## Calculated volume per atom, effective electron mass and band gap for crystals that contain barium

Let's look at 17 crystals that contain barium. We use VASP 6.6.1 with PBE to calculate their volume per atom, effective electron mass and band gap, and the table sums them up.

| crystal | volume per atom (Å³) | electron mass (mₑ) | band gap (eV) |
|---|---|---|---|
| BaYbPI (R3m) | 34.9 | 0.475 | 1.5 |
| Ba2NaLiBi2 (P-62m) | 36.1 | 0.073 | 0.4 |
| Ba3Zr2HfO9 (P-3m1) | 15.0 | 0.509 | 3.3 |
| Ba2NaLiAs2 (P-62m) | 29.6 | 0.191 | 0.7 |
| BaMg2AsP (P4mm) | 29.5 | 0.353 | 1.1 |
| BaCaYTaO6 (F-43m) | 15.0 | 0.598 | 3.4 |
| BaSnP2O8 (C2/m) | 14.7 | 0.690 | 3.7 |
| BaSn2PbO6 (P4_2/mcm) | 14.4 | 0.488 | 1.2 |
| BaCaZr2O6 (P4/mmm) | 14.7 | 0.512 | 3.2 |
| BaSiF6 (P2/m) | 14.4 | 0.584 | 1.8 |
| Ba2SrO3 (P-3m1) | 20.6 | 0.505 | 2.4 |
| Ba2Sc3Au3O8 (R32) | 16.3 | 0.633 | 0.4 |
| BaSrZr2O6 (Cmmm) | 14.8 | 0.523 | 3.2 |
| Ba2TaSbO6 (R-3) | 15.8 | 0.481 | 1.9 |
| BaMgC2O6 (R-3m) | 12.6 | 0.957 | 4.1 |
| Ba3ZrHfSnO9 (Amm2) | 14.9 | 0.562 | 3.4 |
| Ba4ZrHfTi2O12 (Amm2) | 14.3 | 0.761 | 2.4 |

When the volume per atom goes up, the effective electron mass mostly goes down. Ba2Sc3Au3O8 breaks this: its volume per atom is 16.3 Å³ against 14.4 Å³ for BaSn2PbO6, so it has the larger volume per atom, yet its effective electron mass of 0.633 mₑ is larger than the 0.488 mₑ of BaSn2PbO6. The same thing happens with BaCaYTaO6 and BaCaZr2O6. Going from BaCaZr2O6 to BaCaYTaO6, the volume per atom rises from 14.7 Å³ to 15.0 Å³, and still the effective electron mass of BaCaYTaO6, at 0.598 mₑ, is larger than the 0.512 mₑ of BaCaZr2O6. Group the 12 crystals that contain oxygen together, and their mean volume per atom comes to 15.3 Å³. The rest come to 28.9 Å³.

PBE tends to give band gaps that are smaller than measured.